The table lists entropy at 298 K, linear thermal expansion coefficient at 300 K and basal-plane Drude plasma energy for 8 crystals of three elements. We compute all values with PBEsol in VASP 6.6.1.

| crystal | structure | entropy at 298 K (J/(K·mol of atoms)) | linear thermal expansion at 300 K (×10⁻⁶/K) | basal-plane Drude plasma energy (eV) |
|---|---|---|---|---|
| TaSiC2 | P3m1 | 17.0 | 2 | 3.753 |
| TaVN2 | P-6m2 | 14.2 | 5 | 2.836 |
| TiMoN2 | P-6m2 | 13.4 | 5 | 2.474 |
| TaRuN | P4/nmm | 27.0 | 7 | 6.307 |
| LaRu2P2 | I4/mmm | 29.5 | 7 | 3.737 |
| BaFe2As2 | I4/mmm | 32.1 | 10 | 2.753 |
| Al2CuRu | P4/mmm | 26.2 | 10 | 5.853 |
| BaSr2Hg3 | P-3m1 | 56.5 | 23 | 4.210 |

The table shows the entropy at 298 K mostly following the linear thermal expansion coefficient at 300 K: larger linear thermal expansion coefficient at 300 K, higher entropy at 298 K. Not every pair follows the pattern. For Al2CuRu and LaRu2P2, the linear thermal expansion coefficients at 300 K are 10 ×10⁻⁶/K and 7 ×10⁻⁶/K, so Al2CuRu has the larger linear thermal expansion coefficient at 300 K, yet the entropies at 298 K are 26.2 J/(K·mol of atoms) and 29.5 J/(K·mol of atoms), and the entropy at 298 K of Al2CuRu is the lower one.

Among these crystals, BaSr2Hg3 shows the largest linear thermal expansion coefficient at 300 K (23 ×10⁻⁶/K), while TaSiC2 shows the smallest (2 ×10⁻⁶/K). Mean linear thermal expansion coefficient at 300 K: 5 ×10⁻⁶/K for the 3 crystals that contain tantalum, 11 ×10⁻⁶/K for all others.